**Substitution energy and maximum gap near the Fermi level in point defects in crystals that contain tellurium, calculated values**

The table holds 13 point defects in crystals that contain tellurium. It lists their substitution energy and maximum gap near the Fermi level. VASP 6.6.1 was used to compute these with rVV10.

```
crystal      crystal structure                      defect  substitution energy (eV)  max. gap near the Fermi level (eV)
Y2Ge2Te5                 P-3m1  Sn-doped, cell of 36 atoms                      -0.4                                0.85
WMoTe4                      Cm   V-doped, cell of 36 atoms                      -0.6                                0.63
Ge2Sb2Te5                P-3m1  Hf-doped, cell of 36 atoms                      -1.1                                0.61
W2Mo2TeS7                   Cm   P-doped, cell of 24 atoms                       1.7                                0.60
WMo3Te6Se2                Imm2  Sb-doped, cell of 24 atoms                       1.5                                0.49
Ge4SnTe4S                  R3m  Bi-doped, cell of 30 atoms                       1.0                                0.45
ScGe2SbTe5                P3m1  Ga-doped, cell of 36 atoms                      -0.1                                0.41
Sb2Te3                    R-3m   B-doped, cell of 35 atoms                       2.0                                0.39
Sc2Ge2Te5                P-3m1  In-doped, cell of 36 atoms                      -0.2                                0.37
WMo3Te4Se4                P3m1  Sb-doped, cell of 36 atoms                       1.0                                0.34
GeBi2Sb2Te7               P3m1  Sn-doped, cell of 36 atoms                      -0.1                                0.28
GeBi2Te4                   R3m  Sb-doped, cell of 28 atoms                       0.3                                0.25
GeSb2Te2Se2                R3m  Cd-doped, cell of 28 atoms                      -0.4                                0.22
```

Of all crystals here, Sn-doped Y2Ge2Te5 has the largest maximum gap near the Fermi level. Its value is 0.85 eV. The smallest maximum gap near the Fermi level is that of Cd-doped GeSb2Te2Se2, at 0.22 eV. The maximum gap near the Fermi level does not follow the substitution energy in any clear way here. All defects here carry no charge. The energies refer to exchange of atoms with the pure elements.